**Computed minimum direct gap, density, effective hole mass and mean nearest-neighbour distance for crystals that contain sulfur**

Computed with PBE (VASP 6.6.1): minimum direct gap, density, effective hole mass and mean nearest-neighbour distance for 7 crystals that contain sulfur.

| crystal | minimum direct gap (eV) | density (g/cm³) | hole mass (mₑ) | mean nearest-neighbour distance (Å) |
|---|---|---|---|---|
| Sr4Se3S (R-3m) | 2.78 | 4.232 | 0.5 | 3.112 |
| SrIn2S4 (Cccm) | 2.21 | 3.933 | 0.9 | 2.571 |
| NbAg3S4 (P-43m) | 1.97 | 4.012 | 0.8 | 2.423 |
| AlGaIn6S8 (Amm2) | 1.14 | 3.959 | 0.7 | 2.498 |
| Y2ZrS2N2 (P-6m2) | 0.90 | 4.534 | 0.3 | 2.461 |
| Zn3HgSeS3 (P3m1) | 0.74 | 5.246 | 0.3 | 2.404 |
| Cd6SeS5 (P3m1) | 0.69 | 4.737 | 0.4 | 2.577 |

Where the density is higher, the effective hole mass is mostly smaller. NbAg3S4 breaks the pattern relative to AlGaIn6S8, with a higher density (4.012 g/cm³ vs 3.959 g/cm³) but a larger effective hole mass (0.8 mₑ vs 0.7 mₑ). The highest density belongs to Zn3HgSeS3 (5.246 g/cm³) and the lowest to SrIn2S4 (3.933 g/cm³). Split the table: the 3 crystals that contain selenium average 4.738 g/cm³ in density, the others 4.109 g/cm³. With PBE, volumes tend to come out a bit too large, which makes densities a bit too low.